### Elastic constant C12, volume per atom and elastic constant C11 across crystals of space group R-3m

Below are the elastic constant C12, volume per atom and elastic constant C11 of 18 crystals of space group R-3m, each calculated with PBE using the unnamed code.

| crystal | C12 (GPa) | volume per atom (Å³) | C11 (GPa) |
|---|---|---|---|
| LiAlO2 | 86.3 | 8.3 | 393.89 |
| LiGaO2 | 92.3 | 9.2 | 311.89 |
| Si3Ge3N8 | 123.4 | 9.3 | 563.46 |
| Sc3AlN4 | 116.8 | 10.7 | 417.56 |
| Sc4AlN5 | 114.4 | 10.9 | 414.31 |
| Sc4GaN5 | 116.8 | 11.1 | 396.61 |
| FePd | 116.6 | 13.9 | 255.61 |
| Y3In2N5 | 97.9 | 14.0 | 303.10 |
| AgHF2 | 30.7 | 15.0 | 41.21 |
| Y2CN | 104.6 | 15.6 | 228.39 |
| Al4CuIr | 75.3 | 16.7 | 164.24 |
| SnC | 50.9 | 17.1 | 199.00 |
| LiInAg6O4 | 64.1 | 18.6 | 67.85 |
| MgAl2As2 | 33.5 | 21.9 | 113.30 |
| MgGa2As2 | 32.6 | 22.0 | 106.53 |
| In4AuPt | 52.9 | 23.6 | 102.23 |
| KLuS2 | 24.0 | 25.1 | 94.66 |
| Na3LiI4 | 11.2 | 32.9 | 26.11 |

I find the largest volume per atom for Na3LiI4 (32.9 Å³) and the smallest for LiAlO2 (8.3 Å³). As a rule, the volume per atom is smaller where the elastic constant C11 is higher, with some exceptions. MgAl2As2 and AgHF2 do not fit the tendency. With 113.30 GPa against 41.21 GPa, MgAl2As2 has the higher elastic constant C11, while its volume per atom of 21.9 Å³ is larger than the 15.0 Å³ of AgHF2. Averaged over the 6 crystals that contain nitrogen, the volume per atom is 11.9 Å³, against 18.7 Å³ for the rest.

As is usual for PBE, volumes come out slightly large and densities slightly low.